Here are 12 films that contain oxygen. The ionisation energy, mean nearest-neighbour distance and surface energy in each row come from r2SCAN+D3(BJ)-ATM calculations run in the unnamed code.

```
crystal           crystal structure    film  ionisation energy (eV)  mean nearest-neighbour distance (Å)  surface energy (J/m²)
K2O(110)               antifluorite  11.2 Å                    2.52                                 2.67                    0.5
TaNO(010)                    P2_1/c  10.1 Å                    3.17                                 1.98                    3.6
Y2O3(11-20)                   P-3m1  11.0 Å                    4.44                                 2.20                    1.8
MgZnO2(11-20)                  R-3m   7.5 Å                    4.88                                 2.03                    2.3
GaCuO2(10-10)              P6_3/mmc   7.9 Å                    4.97                                 1.87                    1.1
KSrCO3F(11-20)                P-6m2  10.5 Å                    5.73                                 1.82                    0.6
SrTiO3(100)                  I4/mcm  11.1 Å                    6.54                                 1.99                    1.4
BiVO4(101)                   I4_1/a   4.7 Å                    6.89                                 1.77                    0.4
TiZnO3(10-11)                   R-3  16.7 Å                    6.94                                 1.88                    1.5
NbVO5(010)                       Cm   9.2 Å                    7.01                                 1.73                    0.8
Li2TaNbO6(11-20)                R-3   5.2 Å                    7.20                                 1.86                    1.2
TiO2(101)                  I4_1/amd   3.5 Å                    8.17                                 1.83                    0.7
```

Crystals with a larger mean nearest-neighbour distance mostly have a lower ionisation energy. KSrCO3F(11-20) and TiZnO3(10-11) are one counterexample. The mean nearest-neighbour distance of TiZnO3(10-11) (1.88 Å) is larger than that of KSrCO3F(11-20) (1.82 Å), but the ionisation energy of TiZnO3(10-11) (6.94 eV) is higher than that of KSrCO3F(11-20) (5.73 eV). The mean nearest-neighbour distance ranges from 1.73 Å for NbVO5(010) up to 2.67 Å for K2O(110).